I used VASP with PBE to calculate the net spin moment per atom and formation energy of the 8 crystals that contain cobalt in this table.

```json
[
  {"crystal": "Mg7Co4Ir (Cm)", "net moment per atom (μB)": 0.0, "formation energy (eV/atom)": 0.129},
  {"crystal": "Mn4CoGeC2 (Fmm2)", "net moment per atom (μB)": 0.1, "formation energy (eV/atom)": 0.115},
  {"crystal": "Na4CoSn2 (C2/m)", "net moment per atom (μB)": 0.0, "formation energy (eV/atom)": 0.092},
  {"crystal": "CoNi2Pd (I4/mmm)", "net moment per atom (μB)": 0.9, "formation energy (eV/atom)": 0.044},
  {"crystal": "FeCoPd2 (Pmmm)", "net moment per atom (μB)": 1.4, "formation energy (eV/atom)": 0.001},
  {"crystal": "Co6Ge4B (P6_3/mmc)", "net moment per atom (μB)": 0.0, "formation energy (eV/atom)": -0.205},
  {"crystal": "Hf2Co21B6 (Fm-3m)", "net moment per atom (μB)": 0.7, "formation energy (eV/atom)": -0.299},
  {"crystal": "Y4Al16Co2Ni (P4/mmm)", "net moment per atom (μB)": 0.0, "formation energy (eV/atom)": -0.493}
]
```

Set side by side, the formation energies and net spin moments per atom of these crystals show no clear pattern. Of all entries, Mg7Co4Ir comes out with the highest formation energy (0.129 eV/atom). The lowest formation energy is that of Y4Al16Co2Ni, at -0.493 eV/atom.